The table below lists the formation energy, elastic constant C12, elastic constant C13 and mean nearest-neighbour distance of 8 crystals of space group P4/mmm, all calculated with SevenNet-0 in SevenNet.

\begin{tabular}{lrrrr}
\hline
crystal & formation energy (eV/atom) & C12 (GPa) & C13 (GPa) & mean nearest-neighbour distance (Å) \\
\hline
Sc3AlN4 & -1.7080 & 131.9 & 136.24 & 2.132 \\
ZrHfCd2O6 & -2.1785 & 154.3 & 80.90 & 2.225 \\
Mn3Al6CoCu2 & -0.3301 & 96.8 & 116.40 & 2.554 \\
NbAlCo2 & -0.3785 & 184.0 & 196.05 & 2.585 \\
Zn2PdPt & -0.5552 & 140.7 & 128.88 & 2.663 \\
TaAlRu2 & -0.6378 & 192.1 & 216.25 & 2.672 \\
TiNb3Ru4 & -0.3550 & 222.9 & 219.05 & 2.705 \\
Rb2IBr & -1.7013 & 5.4 & 5.55 & 3.728 \\
\hline
\end{tabular}

A higher elastic constant C12 tended to go with a higher elastic constant C13 in this table. Against this tendency, the elastic constant C13 of ZrHfCd2O6 (80.90 GPa) was lower than that of Sc3AlN4 (136.24 GPa), even though ZrHfCd2O6 had the higher elastic constant C12 (154.3 GPa against 131.9 GPa). The elastic constant C12 ranged from 5.4 GPa for Rb2IBr up to 222.9 GPa for TiNb3Ru4.